We run PBE+D3(BJ) calculations in the unnamed code on 6 point defects in crystals that contain tungsten and collect their maximum atomic spin moment, distance to the site's neighbours and density of states near the Fermi level in the table below.

```
crystal	crystal structure	defect	max. spin moment of an atom (μB)	mean distance to neighbours (Å)	DOS within 0.4 eV of the Fermi level (states/eV per atom)
VWSeS3	P3m1	Cr-doped, cell of 24 atoms	1.0	2.370	0.299
NbWSeS3	P3m1	V-doped, cell of 24 atoms	0.8	2.436	0.344
VWS4	P-6m2	Nb-doped, cell of 24 atoms	0.7	2.437	0.404
NbVW2S8	Pmm2	P-doped, cell of 24 atoms	0.7	2.427	0.417
Nb2W2Se3S5	P3m1	25% V	0.7	2.427	0.425
VWSe2S2	P3m1	25% As	0.6	2.584	0.497
```

If we compare any two crystals, the one with the larger distance to the site's neighbours most often has the smaller maximum atomic spin moment. V-doped NbWSeS3 breaks this: its distance to the site's neighbours is 2.436 Å against 2.427 Å for P-doped NbVW2S8, so it has the larger distance to the site's neighbours, yet its maximum atomic spin moment of 0.8 μB is larger than the 0.7 μB of P-doped NbVW2S8. VWSe2S2 with 25% As has the largest distance to the site's neighbours in the table, 2.584 Å, and Cr-doped VWSeS3 has the smallest, 2.370 Å.